## Calculated change in volume per atom, density of states near the Fermi level and distance to the site's neighbours of point defects in crystals that contain aluminium

Calculations with PBEsol in VASP were carried out for 10 point defects in crystals that contain aluminium. The resulting change in volume per atom, density of states near the Fermi level and distance to the site's neighbours are summarized in the table.

\begin{tabular}{lrrrrr}
\hline
crystal & crystal structure & defect & change in volume (\%) & DOS within 0.4 eV of the Fermi level (states/eV per atom) & mean distance to neighbours (Å) \\
\hline
MnAl6 & Cmcm & Ti-doped, cell of 28 atoms & 3.59 & 0.454 & 2.64 \\
AlCu & P4/mmm & Ag-doped, +1.5\% biaxial strain in the (001) plane, cell of 32 atoms & 2.19 & 0.311 & 2.80 \\
AlInAs2 & P-3m1 & 5.56\% Sn & 1.74 & 0.380 & 2.98 \\
Al2Ni & I4/mmm & Ge-doped, cell of 27 atoms & 0.63 & 0.292 & 2.64 \\
AlCoCu & half-Heusler & Ni-doped, cell of 24 atoms & 0.29 & 0.979 & 2.37 \\
Al2Pd & antifluorite & 12.5\% Pt & 0.06 & 0.393 & 2.55 \\
AlGaNi2 & Heusler & Zn-doped, cell of 32 atoms & -0.05 & 0.462 & 2.50 \\
TiTaAl4 & Amm2 & Ga-doped, cell of 36 atoms & -0.11 & 0.433 & 2.80 \\
BaAl4 & I4/mmm & 11.1\% K & -0.17 & 0.277 & 3.52 \\
Li6AlCu & P-6m2 & 16.7\% Ag & -5.34 & 0.341 & 2.78 \\
\hline
\end{tabular}

The largest change in volume per atom in the table is found for Ti-doped MnAl6 (3.59 %), and the smallest change in volume per atom for Li6AlCu with 16.7% Ag (-5.34 %). For the crystals considered here, density of states near the Fermi level and change in volume per atom vary largely independently of each other. The change in volume per atom of Ti-doped MnAl6 is 3.59 %, that of Zn-doped AlGaNi2 is -0.05 %, although their densities of states near the Fermi level are close, at 0.454 states/eV per atom and 0.462 states/eV per atom.